Minimum direct gaps of crystals that contain caesium

For 8 crystals that contain caesium, the table gives the minimum direct gaps as calculated with GLLB-SC in GPAW 26.7.0. We relax the crystal structures with PBEsol before these calculations. The mean atomic mass is not a calculated result. It follows from the formula.

```
crystal             structure  minimum direct gap (eV)  mean atomic mass (u)
CsPbI3                 I4/mcm                     2.40                   144
Cs2AgAsBr6              Fm-3m                     2.49                    93
CsPbCl3      cubic perovskite                     3.34                    89
CsCl                CsCl type                     9.35                    84
CsH                 rock salt                     5.48                    67
CsRbSnF6                 P3m1                     9.51                    50
CsNbF6                    R-3                     9.16                    42
Cs2LiIrC6N6             Fm-3m                     8.28                    39
```

The table places CsRbSnF6 at one end of the minimum direct gap range, with 9.51 eV, and CsPbI3 at the other, with 2.40 eV. Crystals with a higher mean atomic mass mostly have a smaller minimum direct gap. One departure is seen for CsCl, whose mean atomic mass of 84 u is higher than the 39 u of Cs2LiIrC6N6, while its minimum direct gap of 9.35 eV is larger than the 8.28 eV of Cs2LiIrC6N6.